Young's modulus, minimum optical phonon frequency and longitudinal speed of sound of crystals of space group P4/mmm

The table below lists the Young's modulus, minimum optical phonon frequency and longitudinal speed of sound of 18 crystals of space group P4/mmm. All values were calculated with LDA in the unnamed code.

| crystal | Young's modulus (GPa) | min. optical phonon at Γ (cm⁻¹) | longitudinal speed of sound (km/s) |
|---|---|---|---|
| Na2TaNbO6 | 293.06 | −145 | 8.0 |
| Mn4FeCo3 | 277.84 | 124 | 6.7 |
| NiCu2Hg | 170.99 | 107 | 4.6 |
| CsPbBr2Cl | 26.15 | −46 | 2.9 |
| Mn2FeNi | 459.98 | −68 | 7.7 |
| TiInN2 | 291.44 | 71 | 7.2 |
| Mn4Co3Pt | 225.49 | 87 | 5.5 |
| Mn4Co3Ni | 270.94 | 114 | 6.5 |
| Rb2TaNbO6 | 331.48 | −183 | 7.4 |
| SrCaSn2O6 | 237.52 | −137 | 7.1 |
| Cs2TaNbO6 | 320.85 | −309 | 6.9 |
| TiRuPb2O6 | 236.99 | −52 | 6.0 |
| MnZnS2 | 131.33 | 76 | 5.6 |
| SrSn2PbO6 | 244.27 | −94 | 6.2 |
| Sc2GaCo | 116.54 | 131 | 5.5 |
| Sc2AlCo | 112.93 | 153 | 6.0 |
| TlAg | 12.24 | 82 | 2.5 |
| LiNiCu2 | 141.13 | 179 | 5.3 |

In most cases, a higher Young's modulus was accompanied by a higher longitudinal speed of sound. This did not hold for NiCu2Hg and Sc2AlCo. The Young's modulus of NiCu2Hg, 170.99 GPa, exceeded that of Sc2AlCo, 112.93 GPa, but the longitudinal speed of sound of NiCu2Hg was lower, at 4.6 km/s against 6.0 km/s. A further exception was Mn4FeCo3, which had a higher Young's modulus than SrCaSn2O6 (277.84 GPa against 237.52 GPa), yet its longitudinal speed of sound of 6.7 km/s was lower than that of SrCaSn2O6, at 7.1 km/s. Among these crystals, TlAg had the lowest longitudinal speed of sound (2.5 km/s) and Na2TaNbO6 the highest (8.0 km/s). Where a frequency in the table appeared as a negative number, it stood for an imaginary frequency, and the structure was therefore not stable in that form.